Computed density of states near the Fermi level and formation energy for a set of crystals of space group F222

Calculations with PBE in VASP supply the density of states near the Fermi level and formation energy of the 6 crystals of space group F222 gathered in the following table. The mean atomic mass in the table is not a result of the calculations but follows from the formula.

| crystal | mean atomic mass (u) | DOS within 0.2 eV of the Fermi level (states/eV per atom) | formation energy (eV/atom) |
|---|---|---|---|
| HfTaSi4 | 78.6 | 0.230 | −0.4838 |
| ScVSi4 | 34.7 | 0.436 | −0.3652 |
| TiMoSi2Ge2 | 57.5 | 0.473 | −0.3498 |
| TiVGe4 | 64.9 | 0.462 | −0.2768 |
| NbNiSi4 | 44.0 | 0.704 | −0.1215 |
| ZrNiSi2Ge2 | 58.6 | 0.585 | −0.1098 |

In general, a higher density of states near the Fermi level goes together with a higher formation energy, though not in every case. Against this tendency, TiMoSi2Ge2 has a higher density of states near the Fermi level than TiVGe4 (0.473 states/eV per atom against 0.462 states/eV per atom) but a lower formation energy (−0.3498 eV/atom against −0.2768 eV/atom). The formation energy ranges from −0.4838 eV/atom for HfTaSi4 to −0.1098 eV/atom for ZrNiSi2Ge2.